## Volume per atom and density of crystals that contain tantalum

We use MACE 0.3.16 with MACE-MPA-0 to calculate the volume per atom and density of 14 crystals that contain tantalum. The table shows the results.

| crystal | structure | volume per atom (Å³) | density (g/cm³) |
|---|---|---|---|
| TaWN2 | P4/mmm | 10.71 | 15.2 |
| HfTa3W2N6 | Pmm2 | 10.94 | 14.8 |
| TaAg | Cmmm | 17.54 | 13.7 |
| TaWMoN3 | R3 | 10.33 | 13.5 |
| Hf2TaC3 | C2/m | 12.02 | 13.2 |
| Ta2Co9W | R-3m | 12.00 | 12.4 |
| Zr3Ta4C7 | R3m | 11.92 | 10.8 |
| TaMnAlCo | F-43m | 13.10 | 10.2 |
| ZrHfTa2O8 | P-4m2 | 11.06 | 9.5 |
| Sr4TaRhO8 | C2/m | 14.67 | 6.2 |
| TaVO5 | Pm | 13.21 | 5.6 |
| Ta2O5 | I4/mmm | 18.96 | 5.5 |
| Li2TaOsS6 | R3 | 18.21 | 5.3 |
| Sc2TaNbO8 | C222 | 13.59 | 5.0 |

Of all the crystals here, TaWN2 shows the highest density, at 15.2 g/cm³, while Sc2TaNbO8 shows the lowest density, at 5.0 g/cm³. Most crystals follow one pattern here: the higher the density, the smaller the volume per atom. TaAg does not follow this trend. Its density is higher than that of ZrHfTa2O8 (13.7 g/cm³ against 9.5 g/cm³), but its volume per atom is larger (17.54 Å³ against 11.06 Å³). TaAg has the larger volume per atom, yet it is denser than ZrHfTa2O8. The reason is that its atoms are heavier on average, 144 u against 63 u. Since density is the mean atomic mass divided by the volume per atom, the heavier atoms more than make up for the extra room. With a density of 13.7 g/cm³ for TaAg and 13.5 g/cm³ for TaWMoN3, the two crystals are almost equal in this respect, yet the volume per atom is 17.54 Å³ for TaAg and 10.33 Å³ for TaWMoN3.